This table contains 10 point defects in crystals that contain zinc together with their defect formation energy and gap between filled and empty levels, each calculated with PBE as implemented in VASP.

```
crystal     crystal structure                                                       defect  defect formation energy (eV)  gap between filled and empty levels (eV)
MgZnO2                   P3m1            Mg-on-Zn antisite (site 1 of 3), cell of 36 atoms                         -2.47                                       1.8
ZnCd3Te4                 P3m1                          Cd-on-Zn antisite, cell of 32 atoms                         -0.11                                       0.6
ZnGeN2                   R-3m                          Ge-on-Zn antisite, cell of 28 atoms                          1.21                                       0.4
MnZn4Te5                   Cm                             O interstitial, cell of 31 atoms                         -0.36                                       0.3
CaZnF4                 I4_1/a                                 Ca vacancy, cell of 23 atoms                         13.25                                       0.1
MgZn2CdTe4              P-4m2  Cd-on-Te antisite (next to 2 Cd and 2 Zn), cell of 32 atoms                          2.93                                       0.0
MgZn2O3                  P3m1                             H interstitial, cell of 37 atoms                          1.26                                       0.0
ZnGeAsN                  P3m1                          As-on-Ge antisite, cell of 36 atoms                          1.29                                       0.0
Zn4TeSeS2                  Pm                   Zn vacancy (site 2 of 4), cell of 31 atoms                          2.76                                       0.0
MgZn2CdS4                P3m1                                 Cd vacancy, cell of 31 atoms                          3.66                                       0.0
```

For most pairs of crystals in the table, the one with the higher defect formation energy has the smaller gap between filled and empty levels. Compared with the H interstitial in MgZn2O3, the Ca vacancy in CaZnF4 has a higher defect formation energy (13.25 eV against 1.26 eV) and nevertheless a larger gap between filled and empty levels (0.1 eV against 0.0 eV).